## Calculated outward shift of the neighbours and gap between filled and empty levels of point defects in crystals that contain nitrogen

Here we collect calculated values of the outward shift of the neighbours and gap between filled and empty levels for 14 point defects in crystals that contain nitrogen. Every value comes from PBEsol calculations run in Quantum ESPRESSO.

| crystal | crystal structure | defect | mean outward shift of neighbours (Å) | gap between filled and empty levels (eV) |
|---|---|---|---|---|
| B3PN2 | Cm | P-on-N antisite (site 4 of 4), cell of 36 atoms | 0.23 | 0.67 |
| GaAl3N4 | P-43m | Al vacancy, cell of 31 atoms | 0.21 | 0.50 |
| AlIn3N4 | P3m1 | In-on-Al antisite, cell of 32 atoms | 0.17 | 0.16 |
| ScInPN | R3m | N vacancy, cell of 27 atoms | 0.14 | 0.00 |
| Si3Ge3N8 | C2 | Ge-on-Si antisite (site 2 of 2), cell of 28 atoms | 0.09 | 2.87 |
| Ge2SiN4 | I-42d | Si vacancy, cell of 27 atoms | 0.06 | 0.00 |
| AlGaInN3 | P3m1 | Ga-on-Al antisite (site 2 of 2), cell of 36 atoms | 0.05 | 0.75 |
| Sc5InN6 | P2/m | N vacancy (site 1 of 4), cell of 23 atoms | 0.04 | 0.00 |
| NaLi3H8N4 | I-4 | Li vacancy (6-fold site), cell of 31 atoms | 0.03 | 0.28 |
| ScAlInN3 | P3m1 | Sc-on-In antisite (site 1 of 2), cell of 36 atoms | −0.06 | 1.41 |
| Y3Sc5N8 | Pmm2 | Sc-on-Y antisite (site 1 of 2), cell of 32 atoms | −0.07 | 0.00 |
| Sc3Al2N5 | C2/m | Al-on-Sc antisite (site 1 of 2), cell of 30 atoms | −0.07 | 0.62 |
| Si3N4 | P6_3/m | N vacancy (site 1 of 2), cell of 27 atoms | −0.09 | 0.00 |
| Ca2MgCdI2N2 | Cmm2 | Mg-on-Ca antisite, cell of 32 atoms | −0.15 | 0.69 |

The gap between filled and empty levels and the outward shift of the neighbours show no obvious connection across these crystals.